Minimum direct gap and mean nearest-neighbour distance of films that contain oxygen from calculation

Below are 9 films that contain oxygen. For each one, Quantum ESPRESSO calculations at the PBEsol level give the minimum direct gap and mean nearest-neighbour distance shown.

```json
[
  {"crystal": "TiO2(001)", "crystal structure": "Pbcn", "film": "4.9 Å", "minimum direct gap (eV)": 2.5, "mean nearest-neighbour distance (Å)": 1.7997},
  {"crystal": "LaClO(100)", "crystal structure": "P4/nmm", "film": "4.1 Å", "minimum direct gap (eV)": 4.8, "mean nearest-neighbour distance (Å)": 2.4882},
  {"crystal": "GaInO3(100)", "crystal structure": "C2/m", "film": "6.3 Å", "minimum direct gap (eV)": 2.0, "mean nearest-neighbour distance (Å)": 1.9129},
  {"crystal": "SiO2(001)", "crystal structure": "P4_32_12", "film": "7.0 Å", "minimum direct gap (eV)": 3.6, "mean nearest-neighbour distance (Å)": 1.5801},
  {"crystal": "MgSiO3(100)", "crystal structure": "C2/m", "film": "15.5 Å", "minimum direct gap (eV)": 3.3, "mean nearest-neighbour distance (Å)": 1.7742},
  {"crystal": "ZrO2(001)", "crystal structure": "I4_1/amd", "film": "8.0 Å", "minimum direct gap (eV)": 3.4, "mean nearest-neighbour distance (Å)": 2.0662},
  {"crystal": "HfTiO4(100)", "crystal structure": "C2/m", "film": "10.0 Å", "minimum direct gap (eV)": 2.2, "mean nearest-neighbour distance (Å)": 1.9631},
  {"crystal": "HfO2(100)", "crystal structure": "P4_2/nmc", "film": "3.6 Å", "minimum direct gap (eV)": 4.0, "mean nearest-neighbour distance (Å)": 1.9809},
  {"crystal": "PbO2(100)", "crystal structure": "Pbcn", "film": "5.1 Å", "minimum direct gap (eV)": 0.5, "mean nearest-neighbour distance (Å)": 2.0500}
]
```

This set of crystals shows no clear link between mean nearest-neighbour distance and minimum direct gap. Of all entries, LaClO(100) shows the largest minimum direct gap (4.8 eV) and PbO2(100) the smallest (0.5 eV).